Calculated formation energy, density, band gap and mean nearest-neighbour distance for crystals of space group P6_3mc

VASP was used with rev-vdW-DF2 for all entries. The table holds formation energy, density, band gap and mean nearest-neighbour distance. It covers 6 crystals of space group P6_3mc.

```
crystal  formation energy (eV/atom)  density (g/cm³)  band gap (eV)  mean nearest-neighbour distance (Å)
HfTeSe                       −0.926             7.71           0.00                                2.759
HfSiC2                       −0.068             7.29           1.00                                1.972
GePb3C2                       1.190             8.58           0.00                                2.395
GeSeS                        −0.208             4.76           0.00                                2.495
TiSiC2                       −0.133             3.54           1.16                                1.936
ZrSiC2                       −0.016             4.47           0.81                                1.979
```

- One element moves down its group in TiSiC2 1.16 eV, ZrSiC2 0.81 eV, HfSiC2 1.00 eV. The band gap rises at some steps and falls at others.
- There is an inverse trend here. Where the mean nearest-neighbour distance is larger, the band gap is mostly smaller.
- Split the table into two groups. The 3 crystals that contain silicon have a mean band gap of 0.99 eV. The rest average 0.00 eV.